## Point defects in crystals that contain oxygen, calculated distance to the site's neighbours and change in volume per atom

Using MACE 0.3.16 with MACE-MPA-0+D3(BJ), we computed the distance to the site's neighbours and change in volume per atom of 10 point defects in crystals that contain oxygen. The table gives the values.

| crystal | crystal structure | defect | mean distance to neighbours (Å) | change in volume (%) |
|---|---|---|---|---|
| Al3NO3 | R-3m | Ge-doped, cell of 28 atoms | 2.288 | 9.26 |
| LiCuAg6O4 | I222 | Cl-doped, cell of 24 atoms | 2.554 | 5.13 |
| NaNO3 | R-3c | 25% Ge | 1.708 | 4.93 |
| AlGaO3 | C2/m | In-doped, cell of 30 atoms | 2.152 | 3.98 |
| BaO2 | I4/mmm | Si-doped, cell of 24 atoms | 1.632 | 3.77 |
| Si2N2O | Cmc2_1 | Ge-doped, cell of 30 atoms | 1.810 | 1.31 |
| Ba2HfTiO6 | P4mm | F-doped, cell of 30 atoms | 2.241 | 1.03 |
| MgZn7O8 | P3m1 | 12.5% N | 1.991 | 0.05 |
| HgO | Pnma | N-doped, cell of 32 atoms | 2.082 | -0.92 |
| MgGeO3 | Cm | 25% Cu | 2.182 | -1.48 |

At the top of the range for change in volume per atom was Ge-doped Al3NO3 with 9.26 %. At the bottom was MgGeO3 with 25% Cu with -1.48 %. We found no clear connection between the distance to the site's neighbours and the change in volume per atom of these crystals.

Taking only the 3 crystals that contain nitrogen gave a mean change in volume per atom of 5.17 %. The other crystals averaged 1.65 %. With almost equal distances to the site's neighbours (2.152 Å and 2.182 Å), In-doped AlGaO3 and MgGeO3 with 25% Cu still came out with clearly different changes in volume per atom, 3.98 % and -1.48 %.